**Calculated Young's modulus, transverse speed of sound, bulk modulus and formation energy of crystals of space group Fm-3m**

Below are 7 crystals of space group Fm-3m with their Young's modulus, transverse speed of sound, bulk modulus and formation energy, all calculated with PET-MAD-S 1.6 using UPET 0.3.1.

```
crystal     Young's modulus (GPa)  transverse speed of sound (km/s)  bulk modulus (GPa)  formation energy (eV/atom)
K2SnI6                         13                             1.077                11.8                     -1.1260
Cs2CdPbI6                      20                             1.255                18.1                     -1.3020
Cs2CdPbBr6                     27                             1.487                23.9                     -1.6023
Cs2CdPbCl6                     31                             1.703                28.8                     -1.8009
Cs2CdPbF6                      57                             1.932                51.6                     -2.7422
RbKCd2F6                       69                             2.392                65.1                     -2.7209
Y6ZnGaC2                      140                             3.376                85.1                     -0.5140
```

Y6ZnGaC2 has the highest Young's modulus in the table, 140 GPa. K2SnI6 has the lowest Young's modulus, 13 GPa. Every crystal holds the same place whether sorted by bulk modulus or by Young's modulus. The 4 crystals that contain lead have a mean Young's modulus of 34 GPa, the others one of 74 GPa. Such calculations leave open whether every crystal here can be made. Some exist only on paper.